# Selected crystals that contain fluorine and their calculated elastic constant C44 and Debye temperature

This table gives calculated values of the elastic constant C44 and Debye temperature for 13 crystals that contain fluorine. The calculations used r2SCAN and were carried out in VASP 6.6.1.

```
crystal	C44 (GPa)	elastic Debye temperature (K)
CuSnPF (P4/mmm)	23	352
CsCdF3 (cubic perovskite)	23	289
TiSF2 (P4/mmm)	37	570
CsF (rock salt)	7	170
KF (rock salt)	12	334
CsMgF3 (cubic perovskite)	56	406
HfNF (half-Heusler)	56	452
SnNF (half-Heusler)	52	509
ZrSF2 (P4/mmm)	23	448
CsCaF3 (cubic perovskite)	25	345
AlF3 (R-3c)	89	682
Cs2PdF6 (Fm-3m)	8	163
KNiF3 (cubic perovskite)	37	460
```

The elastic constant C44 and the Debye temperature vary largely in the same direction: a higher elastic constant C44 usually coincides with a higher Debye temperature. CsMgF3 and TiSF2 do not follow the tendency. The elastic constant C44 is 56 GPa for CsMgF3 and 37 GPa for TiSF2, so higher for CsMgF3, while the Debye temperature of CsMgF3 (406 K) is lower than that of TiSF2 (570 K). The values of the elastic constant C44 span the interval between 7 GPa, found for CsF, and 89 GPa, found for AlF3.